# Table of crystals of space group P31m with computed maximum zone-centre phonon frequency without LO shift, longitudinal speed of sound and elastic constant C12

The table below lists maximum zone-centre phonon frequency without LO shift, longitudinal speed of sound and elastic constant C12 for 12 crystals of space group P31m, all calculated with PBEsol in the unnamed plane-wave code.

| crystal | max. phonon at Γ, no LO shift (cm⁻¹) | longitudinal speed of sound (km/s) | C12 (GPa) |
|---|---|---|---|
| Al6AsN5 | 711.6 | 9.03 | 114.6 |
| NbV5C3 | 748.9 | 7.30 | 140.3 |
| Al5InP6 | 443.6 | 6.99 | 58.9 |
| ScIn5N6 | 584.4 | 5.67 | 111.7 |
| In6AsN5 | 554.4 | 5.10 | 88.1 |
| MgZn2Cd3O6 | 541.5 | 5.01 | 89.5 |
| GaIn5P6 | 347.9 | 4.94 | 49.7 |
| AlGa2In3As6 | 329.7 | 4.42 | 42.8 |
| Be5CdTe6 | 489.2 | 4.32 | 36.8 |
| MgCd5SeS5 | 328.5 | 4.20 | 49.8 |
| ZnCd5SeS5 | 298.9 | 4.19 | 51.0 |
| GaIn5As6 | 239.8 | 4.10 | 42.5 |

For the elastic constant C12, the extremes are NbV5C3 (140.3 GPa) and Be5CdTe6 (36.8 GPa). As a rule, crystals with a higher longitudinal speed of sound here also have a higher elastic constant C12, though not every pair follows it. The tendency does not hold for AlGa2In3As6 and ZnCd5SeS5. The longitudinal speed of sound is 4.42 km/s for AlGa2In3As6 and 4.19 km/s for ZnCd5SeS5, while the elastic constant C12 is 42.8 GPa and 51.0 GPa respectively, so the elastic constant C12 of AlGa2In3As6 is lower. Taking the 3 crystals that contain nitrogen on their own gives a mean elastic constant C12 of 104.8 GPa, against 62.4 GPa for the others.